In the table, 7 crystals of space group I-4m2 are given with their maximum zone-centre phonon frequency without LO shift and mean nearest-neighbour distance, which were obtained from PET-MAD-S 1.6 calculations in UPET.

| crystal | max. phonon at Γ, no LO shift (cm⁻¹) | mean nearest-neighbour distance (Å) |
|---|---|---|
| NbInSi2O8 | 1026 | 1.7040 |
| Li2MgZrO4 | 545 | 2.0946 |
| YInMoSnS8 | 504 | 2.3594 |
| GaGeSbS4 | 290 | 2.4886 |
| In2AuBiSe2 | 197 | 2.6768 |
| ZnSn | 156 | 2.7664 |
| Hg3Te2Se | 143 | 2.7752 |

The largest mean nearest-neighbour distance in the table is found for Hg3Te2Se (2.7752 Å), the smallest for NbInSi2O8 (1.7040 Å). The order by maximum zone-centre phonon frequency without LO shift is the exact reverse of the order by mean nearest-neighbour distance, without exception.